### Formation energy and lattice parameter a of crystals of space group Fm-3m that contain oxygen

Calculations with SevenNet-0, run in SevenNet, provide the formation energy and lattice parameter a of the 9 crystals of space group Fm-3m that contain oxygen in the table below.

| crystal | formation energy (eV/atom) | a (Å) |
|---|---|---|
| NaPb2IO6 | -0.961 | 8.2938 |
| HfSnPb2O6 | -2.009 | 8.2700 |
| Ba2SrIrO6 | -2.086 | 8.6712 |
| HfTiSn2O6 | -2.336 | 8.0874 |
| Ca2ZrRuO6 | -2.407 | 8.0820 |
| Ba2YNbO6 | -3.086 | 8.5659 |
| Ca2ZrTiO6 | -3.102 | 8.0450 |
| Ba2HfTiO6 | -3.272 | 8.2290 |
| BaCaHf2O6 | -3.346 | 8.3105 |

We find no clear pattern between the formation energy and the lattice parameter a in these crystals. If we average over the 4 crystals that contain barium, we obtain a lattice parameter a of 8.4442 Å. The remaining crystals give 8.1556 Å. Of all entries, Ba2SrIrO6 has the largest lattice parameter a, at 8.6712 Å, and Ca2ZrTiO6 the smallest lattice parameter a, at 8.0450 Å.